Table of electron affinity, minimum direct gap and ionisation energy for films with (110) faces

The electron affinity, minimum direct gap and ionisation energy of 13 films with (110) faces were obtained from RPBE calculations run in GPAW 26.7.0, and the results are tabulated here. The crystal structures had been relaxed with PBE before these calculations.

```
crystal,crystal structure,film,electron affinity (eV),minimum direct gap (eV),ionisation energy (eV)
Si(110),Ia-3,"7.1 Å, H-capped",3.5,1.15,4.7
HgSe(110),zinc blende,4.4 Å,3.9,1.34,5.2
CsKF2(110),P4/mmm,5.8 Å,0.9,4.13,5.0
SiSn(110),zinc blende,"6.4 Å, H-capped",3.1,1.64,4.6
BeS(110),zinc blende,8.6 Å,1.7,4.94,6.4
Ga2AsP(110),Pmc2_1,3.4 Å,3.1,2.39,5.3
AlAs(110),zinc blende,16.2 Å,4.0,1.69,5.1
ZrTiO4(110),Pmc2_1,7.2 Å,4.0,3.31,7.3
SnPbTe2(110),P4/mmm,19.4 Å,3.5,0.69,4.2
SiGeO4(110),C222_1,5.1 Å,3.7,4.45,8.1
BN(110),zinc blende,9.0 Å,4.2,2.77,6.5
SiC(110),zinc blende,"9.3 Å, H-capped",2.8,2.10,4.9
ZnS(110),zinc blende,9.6 Å,3.5,2.48,6.0
```

The ionisation energy ranged from 4.2 eV for SnPbTe2(110) to 8.1 eV for SiGeO4(110). Where the ionisation energy was higher, the minimum direct gap was usually larger too.

HgSe(110) and SiC(110) went against this. With an ionisation energy of 5.2 eV, HgSe(110) exceeded SiC(110), at 4.9 eV, yet the minimum direct gap of HgSe(110) was 1.34 eV and thus smaller than the 2.10 eV of SiC(110). A further exception was found for Ga2AsP(110) and CsKF2(110): Ga2AsP(110) had the higher ionisation energy (5.3 eV against 5.0 eV), yet its minimum direct gap was smaller than that of CsKF2(110) (2.39 eV against 4.13 eV). Similar ionisation energies did not mean similar minimum direct gaps. CsKF2(110) and AlAs(110) had ionisation energies of 5.0 eV and 5.1 eV but minimum direct gaps of 4.13 eV and 1.69 eV.